This entry collects formation energy, volume per atom and band gap of 9 crystals of space group R-3m that contain sulfur. We calculated everything with PBEsol, using Quantum ESPRESSO. For the mean atomic mass, the formula is all we need, so it isn't a result of the calculations. Calculated band gaps with PBEsol are, as a rule, smaller than what is measured.

| crystal | formation energy (eV/atom) | mean atomic mass (u) | volume per atom (Å³) | band gap (eV) |
|---|---|---|---|---|
| CaMgS2 | −1.84 | 32.13 | 19.77 | 2.6 |
| KCrS2 | −0.97 | 38.80 | 19.59 | 0.9 |
| Cs2HgS2O6 | −1.42 | 56.96 | 17.75 | 1.5 |
| Sn2SeS3 | −0.41 | 68.76 | 23.89 | 0.6 |
| CdSnS2 | −0.49 | 73.81 | 21.66 | 0.2 |
| InSbS2 | −0.30 | 75.17 | 23.57 | 0.0 |
| Sn2TeS3 | −0.33 | 76.87 | 25.43 | 0.0 |
| MnAuS2 | −0.47 | 79.01 | 16.43 | 0.0 |
| Cd2SeS | −0.50 | 83.96 | 21.05 | 0.0 |

Sn2TeS3 comes out with the largest volume per atom, 25.43 Å³. The smallest volume per atom belongs to MnAuS2, at 16.43 Å³. In most cases the crystal with the higher formation energy also has the larger volume per atom.

MnAuS2 and CaMgS2 don't fit this. The formation energy of MnAuS2 is higher (−0.47 eV/atom vs. −1.84 eV/atom), but its volume per atom of 16.43 Å³ is smaller than the 19.77 Å³ of CaMgS2. Among the crystals, 3 contain tin. Their mean volume per atom is 23.66 Å³, against 19.69 Å³ for the remaining ones.